### Formation energy and band gap of crystals of space group C2/c that contain oxygen

What follows is a table of formation energy and band gap for 11 crystals of space group C2/c that contain oxygen, computed with PBE in ABINIT. Unlike the other columns, the mean atomic mass follows from the formula alone. As a rule, PBE underestimates band gaps compared with measurement.

| crystal | mean atomic mass (u) | formation energy (eV/atom) | band gap (eV) |
|---|---|---|---|
| Cs4SnO4 | 79 | −1.4283 | 2.33 |
| YTaO4 | 56 | −3.2478 | 4.09 |
| NaSbO2 | 44 | −1.4388 | 1.49 |
| YNbO4 | 41 | −3.1519 | 3.69 |
| Si2SnO6 | 30 | −2.3068 | 2.96 |
| LiNbO3 | 30 | −2.5332 | 3.62 |
| NaInSi2O6 | 29 | −2.3508 | 3.51 |
| Li2ZrO3 | 26 | −2.7125 | 3.91 |
| Si2GeO6 | 25 | −2.2905 | 3.35 |
| NaGaSi2O6 | 24 | −2.4086 | 4.19 |
| NaAlSi2O6 | 20 | −2.7155 | 5.27 |

By and large, the band gap is smaller for crystals whose formation energy is higher. An exception shows up with NaGaSi2O6, whose formation energy of −2.4086 eV/atom is higher than that of YNbO4 (−3.1519 eV/atom). Its band gap, 4.19 eV, is nonetheless larger than the 3.69 eV of YNbO4.